Here are 7 crystals of space group I4mm that contain fluorine, each with its lattice parameter a, density and band gap as calculated by PBE. The calculations were run in VASP.

| crystal | a (Å) | density (g/cm³) | band gap (eV) |
|---|---|---|---|
| K2OsBrF5 | 6.489 | 3.90 | 0.00 |
| Ba3SrCl4F4 | 6.182 | 4.30 | 5.51 |
| BaSr3Cl4F4 | 6.001 | 4.00 | 5.76 |
| KNaCoF4 | 5.794 | 3.13 | 0.00 |
| KNaNiF4 | 5.675 | 3.22 | 1.74 |
| Cs2CdCl3F | 5.402 | 3.61 | 3.28 |
| Sr2ScS3F | 5.004 | 3.23 | 1.86 |

The band gap and the density are broadly linked, in that crystals with a larger band gap mostly show a higher density. One exception is Sr2ScS3F. Its band gap of 1.86 eV is larger than the 0.00 eV of K2OsBrF5, but its density, at 3.23 g/cm³, is lower than that of K2OsBrF5, at 3.90 g/cm³. Band gaps calculated with PBE are usually smaller than measured ones.